Mean nearest-neighbour distance, electron affinity and band gap of films that contain selenium

So what we're looking at is mean nearest-neighbour distance, electron affinity and band gap for 11 films that contain selenium, all calculated with PBEsol in SIESTA 5.4.2.

\begin{tabular}{lrrrrr}
\hline
crystal & crystal structure & film & mean nearest-neighbour distance (Å) & electron affinity (eV) & band gap (eV) \\
\hline
Ti3Sn3Se2S10(110) & – & 8 Å, Se at the surface & 2.421 & 5.5 & 0.5 \\
PtTeSe(11-20) & P3m1 & 3.9 Å & 2.539 & 4.3 & 0.2 \\
SnPbSe2(100) & P4/nmm & 6.5 Å & 2.747 & 4.1 & 0.3 \\
InCuSeS(11-20) & P3m1 & 4.0 Å & 2.345 & 4.0 & 1.2 \\
MgCdSe2(11-20) & P3m1 & 8.6 Å & 2.572 & 4.0 & 2.2 \\
Zn3Te2Se(10-10) & – & 11 Å, Se at the surface & 2.527 & 3.8 & 1.7 \\
Pb5Te2Se3(110) & C2/m & 8.3 Å & 2.935 & 3.7 & 1.0 \\
GaAgSe2(110) & I-42d & 4.2 Å & 2.423 & 3.7 & 2.3 \\
ZnSe(110) & zinc blende & 8.1 Å & 2.423 & 3.6 & 2.2 \\
CdSnTeSe(11-20) & R3m & 6.4 Å & 2.753 & 3.5 & 1.4 \\
BaSe(001) & rock salt & 9.8 Å & 3.235 & 1.7 & 2.2 \\
\hline
\end{tabular}

The electron affinity spans from 1.7 eV for BaSe(001) up to 5.5 eV for Ti3Sn3Se2S10(110). A crystal with a larger band gap here usually has a smaller electron affinity, though it isn't a strict rule. Not every crystal fits, though. MgCdSe2(11-20) has a band gap of 2.2 eV against 1.0 eV for Pb5Te2Se3(110), but its electron affinity, at 4.0 eV, is larger than the 3.7 eV of Pb5Te2Se3(110). There is another exception in GaAgSe2(110) and CdSnTeSe(11-20). Of the two, GaAgSe2(110) has the larger band gap, 2.3 eV against 1.4 eV, yet its electron affinity is larger than that of CdSnTeSe(11-20): 3.7 eV compared with 3.5 eV.